**Results for crystals of two elements: band gap and density**

For 15 crystals of two elements, the band gap and density were computed at the N12-SX level in VASP and are listed here.

| crystal | band gap (eV) | density (g/cm³) |
|---|---|---|
| Si3N4 (P6_3/m) | 6.08 | 3.25 |
| TiO2 (rutile) | 3.44 | 4.28 |
| ZnSe (zinc blende) | 2.49 | 5.25 |
| WO3 (P4/nmm) | 1.99 | 6.94 |
| GaAs (zinc blende) | 1.38 | 5.21 |
| PbSe (zinc blende) | 1.15 | 5.90 |
| Al2Ru (Fddd) | 0.76 | 6.28 |
| TaP (WC type) | 0.00 | 11.20 |
| TaP (rock salt) | 0.00 | 11.06 |
| TiTa (CsCl type) | 0.00 | 10.71 |
| BiTe (rock salt) | 0.00 | 8.45 |
| AlTe (rock salt) | 0.00 | 5.40 |
| InTe (rock salt) | 0.00 | 6.82 |
| ZnTe (rock salt) | 0.00 | 7.00 |
| HgSe (zinc blende) | 0.00 | 7.83 |

The band gap and the density mostly moved in opposite directions: where the band gap was larger, the density was usually lower. WO3 and AlTe went against the tendency. The band gap was larger for WO3 (1.99 eV) than for AlTe (0.00 eV), while the density of WO3 (6.94 g/cm³) was higher than that of AlTe (5.40 g/cm³).